Density, product of resistivity and mean free path and Drude plasma energy across crystals of the CsCl type

Using SIESTA with WC, we calculated the density, product of resistivity and mean free path and Drude plasma energy of 6 crystals of the CsCl type. The table summarises these values.

\begin{tabular}{lrrr}
\hline
crystal & density (g/cm³) & resistivity × mean free path (×10⁻¹⁶ Ω m²) & Drude plasma energy (eV) \\
\hline
MgAu & 10.52 & 8.818 & 8.877 \\
MgTl & 7.81 & 8.927 & 8.832 \\
SrTl & 7.33 & 13.884 & 5.506 \\
LuMg & 6.70 & 10.205 & 4.596 \\
MgAg & 6.15 & 9.135 & 8.559 \\
YMg & 3.54 & 11.617 & 3.676 \\
\hline
\end{tabular}

The highest density in the table belongs to MgAu (10.52 g/cm³). The lowest density belongs to YMg (3.54 g/cm³). There is a general tendency for the density to be higher in crystals whose Drude plasma energy is higher. Compare MgAg with SrTl. Although the Drude plasma energy of MgAg (8.559 eV) is higher than that of SrTl (5.506 eV), the density of MgAg (6.15 g/cm³) is lower than that of SrTl (7.33 g/cm³).